The table below gives defect formation energy and maximum shift of a host atom for 7 point defects in crystals that contain tin, all calculated with PBE+D3(BJ) using the unnamed code.

```
crystal   crystal structure                                                                         defect  defect formation energy (eV)  max. shift of a host atom (Å)
TiSnSeS3               P3m1  Ti-on-Sn antisite, +1.6% biaxial strain in the (0001) plane, cell of 24 atoms                        -2.021                          0.135
NbSnS4                 P2/m                                              Sn interstitial, cell of 25 atoms                        -0.142                          0.578
CuSn3O4                Pmm2                                                   Cu vacancy, cell of 31 atoms                         0.380                          0.170
SiSnS4                P-4m2                                     S vacancy (next to 2 Sn), cell of 23 atoms                         0.950                          0.246
Pt2SnSe6                R-3                                            Se-on-Sn antisite, cell of 36 atoms                         1.724                          0.048
HfSn3S8                  Cm                                      S vacancy (site 1 of 8), cell of 23 atoms                         1.790                          0.551
SnPb2I6               P-3m1                                              Cu interstitial, cell of 37 atoms                         2.130                          0.151
```

Of all entries, the Sn interstitial in NbSnS4 has the largest maximum shift of a host atom, at 0.578 Å, and the Se-on-Sn antisite in Pt2SnSe6 has the smallest, at 0.048 Å. Defect formation energy does not follow maximum shift of a host atom in any obvious way in these data. For the crystals that contain sulfur, 4 in all, the maximum shift of a host atom averages 0.378 Å. For the remaining ones it averages 0.123 Å. I treat the defects as neutral, with energies given for atoms exchanged with the pure elements.